This table holds calculated volume per atom and band gap for 15 crystals of space group I-42d. The calculations used PBE and were run in the unnamed code. Mean atomic masses are taken from the formulas and are not calculated results.

\begin{tabular}{lrrr}
\hline
crystal & volume per atom (Å³) & band gap (eV) & mean atomic mass (u) \\
\hline
MnCdTe2 & 33.94 & 0.4 & 106 \\
MgSiP2 & 21.19 & 1.4 & 29 \\
AlCuSe2 & 22.23 & 0.8 & 62 \\
HfSi2N4 & 10.63 & 2.9 & 42 \\
SiO2 & 15.55 & 5.7 & 20 \\
GeSe2 & 29.63 & 1.6 & 77 \\
GaInN2 & 13.75 & 0.3 & 53 \\
CdSnAs2 & 29.41 & 0.0 & 95 \\
GaAgSe2 & 25.73 & 0.2 & 84 \\
SiSe2 & 27.48 & 2.4 & 62 \\
ZnGeAs2 & 23.47 & 0.0 & 72 \\
CdGeAs2 & 26.26 & 0.0 & 84 \\
In2AsP & 27.98 & 0.0 & 84 \\
SnS2 & 30.94 & 1.9 & 61 \\
AgGaS2 & 22.13 & 0.9 & 60 \\
\hline
\end{tabular}

- The 4 crystals that contain silicon have a mean band gap of 3.1 eV, the others a mean of 0.6 eV.
- Crystals with a higher mean atomic mass mostly have a smaller band gap.
- GeSe2 does not follow this: its mean atomic mass is higher than that of GaInN2 (77 u against 53 u), yet its band gap is larger (1.6 eV against 0.3 eV).